The formation energy and elastic constant C13 shown here for 9 crystals that contain silicon were obtained by calculation, with SevenNet-0 as the method and SevenNet 0.13.0 as the program.

```
crystal            formation energy (eV/atom)  C13 (GPa)
NbSiC (P4/nmm)                         -0.238        129
NbSi5C6 (P3m1)                         -0.209        117
Si4Ge5Pb (I-4m2)                        0.075         47
Si3SnC2 (P3m1)                          0.549         53
YTaSi2O8 (I-4)                         -2.922        121
Ni4PtSi10 (R-3m)                       -0.391        138
Co3RuSi8 (R-3m)                        -0.450        156
Si5Ge2SnC4 (P3m1)                       0.255         84
ZnSiSb2 (P3m1)                          0.060         40
```

Of all the crystals listed, Si3SnC2 has the highest formation energy (0.549 eV/atom) and YTaSi2O8 the lowest (-2.922 eV/atom). If we compare the elastic constant C13 with the formation energy, the one generally rises as the other falls, though not in every case. Si3SnC2 does not fit this tendency: its elastic constant C13 is higher than that of ZnSiSb2 (53 GPa against 40 GPa), yet its formation energy is higher (0.549 eV/atom against 0.060 eV/atom). Likewise, when we compare Ni4PtSi10 with YTaSi2O8, Ni4PtSi10 has the higher elastic constant C13 of the two, at 138 GPa versus 121 GPa, whereas its formation energy, -0.391 eV/atom, is higher than that of YTaSi2O8, which is -2.922 eV/atom.